# Effective electron mass and minimum direct gap across crystals of space group R3m

We calculated the effective electron mass and minimum direct gap for 12 crystals of space group R3m, using LAK in VASP 6.6.1, and collected the results in the table that follows. The starting point is a set of structures relaxed with PBEsol, a different method from the one behind these results. Keep in mind that the mean atomic mass is fixed by the formula and isn't calculated.

<table>
<tr><th>crystal</th><th>electron mass (mₑ)</th><th>mean atomic mass (u)</th><th>minimum direct gap (eV)</th></tr>
<tr><td>Zn4PbSe5</td><td>1.0</td><td>86.36</td><td>1.511</td></tr>
<tr><td>Al3In2SbAs4</td><td>0.1</td><td>73.20</td><td>1.193</td></tr>
<tr><td>GaIn3P4</td><td>0.1</td><td>67.26</td><td>1.384</td></tr>
<tr><td>B2PN</td><td>0.4</td><td>16.65</td><td>1.767</td></tr>
<tr><td>TiCdP2</td><td>1.1</td><td>55.56</td><td>1.306</td></tr>
<tr><td>Zn4CdSe5</td><td>0.1</td><td>76.88</td><td>1.896</td></tr>
<tr><td>MgScGaO4</td><td>0.4</td><td>29.00</td><td>4.205</td></tr>
<tr><td>SnPb4TeSe4</td><td>0.2</td><td>139.10</td><td>0.698</td></tr>
<tr><td>Zn5SeS4</td><td>0.2</td><td>53.41</td><td>2.674</td></tr>
<tr><td>BaCaBr2F2</td><td>0.5</td><td>62.54</td><td>5.256</td></tr>
<tr><td>GePb4TeSe4</td><td>0.2</td><td>134.49</td><td>0.824</td></tr>
<tr><td>TiCdAs2</td><td>1.1</td><td>77.53</td><td>1.013</td></tr>
</table>

Of all the crystals here, the minimum direct gap is largest for BaCaBr2F2 (5.256 eV) and smallest for SnPb4TeSe4 (0.698 eV). If you sort by mean atomic mass, the minimum direct gaps tend to drop as you go, so a higher mean atomic mass mostly goes with a smaller minimum direct gap. Compare Zn4CdSe5 with TiCdP2. The mean atomic mass is higher for Zn4CdSe5 (76.88 u against 55.56 u), but the minimum direct gap of Zn4CdSe5 is larger (1.896 eV against 1.306 eV). Comparing BaCaBr2F2 with B2PN gives another case that breaks the pattern, since BaCaBr2F2 has the higher mean atomic mass, 62.54 u compared with 16.65 u, and yet its minimum direct gap of 5.256 eV is larger than the 1.767 eV of B2PN. Averaged over the 3 crystals that contain lead, the minimum direct gap is 1.011 eV. For the remaining ones it is 2.299 eV.